## Distance to the site's neighbours and change in volume per atom of selected point defects in crystals that contain aluminium

The table lists the distance to the site's neighbours and change in volume per atom of 8 point defects in crystals that contain aluminium, calculated with PBEsol in VASP.

| crystal | crystal structure | defect | mean distance to neighbours (Å) | change in volume (%) |
|---|---|---|---|---|
| Y2Sc3Al2N7 | R3m | 14.3% Si | 2.825 | 9.00 |
| Al3GaAs2N2 | R3m | S-doped, cell of 32 atoms | 2.440 | 5.46 |
| GaAlN2 | C222 | Hg-doped, −1.5% biaxial strain in the (110) plane, cell of 32 atoms | 2.191 | 2.23 |
| AlGa3Sb4 | Amm2 | As-doped, cell of 32 atoms | 2.508 | −1.23 |
| YAlN2 | P3m1 | 16.7% C | 2.171 | 2.14 |
| AlGa3P2N2 | Cmm2 | 8.33% Zn | 2.206 | −0.38 |
| AlN | zinc blende | Cd-doped, cell of 32 atoms | 2.167 | 2.73 |
| Al2CuSiN4 | P-6m2 | Ni-doped, cell of 32 atoms | 1.777 | −0.30 |

Of all the entries, Y2Sc3Al2N7 with 14.3% Si has the largest distance to the site's neighbours, at 2.825 Å. The smallest is that of Ni-doped Al2CuSiN4, at 1.777 Å. In this table the change in volume per atom and the distance to the site's neighbours show no clear relation.